We consider 11 crystals of two elements. Their Fermi velocity, maximum atomic spin moment and degree of spin polarisation near the Fermi level were calculated at the revPBE level with SIESTA and are listed in the table.

```
crystal   structure  mean Fermi velocity (×10⁵ m/s)  max. spin moment of an atom (μB)  degree of spin polarisation (%)
Co2Cu        P4/mmm                             2.3                             1.783                             79.6
MnPt3    Cu3Au type                             4.1                             3.996                             17.6
FeNi           R-3m                             3.3                             2.701                             67.0
CoCu2         P-3m1                             4.1                             1.665                             59.0
FeNi3    Cu3Au type                             3.1                             2.921                             58.9
FePd3    Cu3Au type                             3.2                             3.335                             46.6
FeNi3          C2/m                             2.5                             2.854                             74.2
FePt3    Cu3Au type                             3.2                             3.325                             31.1
Ni3Pt    Cu3Au type                             2.3                             0.752                             75.9
FeNi         P4/mmm                             4.5                             2.766                             51.2
FeNi      CsCl type                             2.7                             2.943                             80.5
```

The degree of spin polarisation near the Fermi level hardly distinguishes CoCu2 from FeNi3 (Cu3Au type), with 59.0 % and 58.9 %. Their Fermi velocities, however, are 4.1 ×10⁵ m/s and 3.1 ×10⁵ m/s. As a rule, though not without exceptions, the crystals with the higher degrees of spin polarisation near the Fermi level show the lower Fermi velocities. An example that departs from the trend is CoCu2. Its degree of spin polarisation near the Fermi level of 59.0 % lies above the 46.6 % of FePd3, yet its Fermi velocity is higher: 4.1 ×10⁵ m/s against 3.2 ×10⁵ m/s.